Scope: 11 crystals that contain carbon. Quantities: mean nearest-neighbour distance and effective electron mass. Method: PBE, run in Quantum ESPRESSO.

```
crystal            mean nearest-neighbour distance (Å)  electron mass (mₑ)
K2PtC2 (P-3m1)                                  2.1266                0.26
ZrSiC2 (R3m)                                    1.9819                0.48
HfSi3C4 (P3m1)                                  1.9293                0.45
SiC (zinc blende)                               1.8962                0.30
MnSiCO (Cm)                                     1.8573                1.62
Ag2CO3 (C2/m)                                   1.6976                0.56
Si3CO8 (C2/m)                                   1.6512                1.94
NaLiCO3 (C2/m)                                  1.5920                0.71
SrCN2 (R-3m)                                    1.5904                0.59
TiSiCO6 (P2)                                    1.5142                2.57
Si2CO6 (C222)                                   1.4893                0.54
```

- Of all entries, TiSiCO6 has the largest effective electron mass (2.57 mₑ). The smallest belongs to K2PtC2 (0.26 mₑ).
- Sorting by mean nearest-neighbour distance shows a tendency: a larger mean nearest-neighbour distance is usually paired with a smaller effective electron mass.
- One exception is MnSiCO against Si2CO6: MnSiCO has the larger mean nearest-neighbour distance (1.8573 Å against 1.4893 Å), yet its effective electron mass is larger (1.62 mₑ against 0.54 mₑ).
- The 6 crystals that contain oxygen have a mean effective electron mass of 1.32 mₑ. The others average 0.42 mₑ.